### Data set of crystals that contain zinc with minimum direct gaps

Listed below are the minimum direct gaps of 12 crystals that contain zinc, as calculated with r2SCAN in the unnamed plane-wave code. For the crystal structures, a prior relaxation with PBE was used. The column for mean atomic mass comes straight from the formula of each crystal, not from the calculations.

| crystal | structure | minimum direct gap (eV) | mean atomic mass (u) |
|---|---|---|---|
| ZnAl6SiN8 | Pm | 4.4 | 23 |
| Ba2ZnMoO6 | Fm-3m | 2.6 | 53 |
| ZnS | P6_3mc | 2.6 | 49 |
| MgZnO2 | Pmn2_1 | 2.3 | 30 |
| MgZn3O4 | R-3m | 2.1 | 36 |
| Zn3CdS4 | P3m1 | 2.0 | 55 |
| Mg2ZnCdO4 | Amm2 | 2.0 | 36 |
| Cs2LaYZn2Te6 | C2/m | 1.9 | 116 |
| MgZn6O7 | C2/m | 1.9 | 38 |
| BaZnSeO | Pm | 1.4 | 74 |
| Zn3CdSe2S2 | P3m1 | 1.2 | 66 |
| ZnCd4Te5 | Imm2 | 1.1 | 115 |

Across the table, a smaller minimum direct gap is mostly found in crystals whose mean atomic mass is higher. Against this tendency, Ba2ZnMoO6 has a higher mean atomic mass than Mg2ZnCdO4 (53 u against 36 u) but a larger minimum direct gap (2.6 eV against 2.0 eV). Of all entries, ZnAl6SiN8 has the largest minimum direct gap (4.4 eV) and ZnCd4Te5 the smallest (1.1 eV).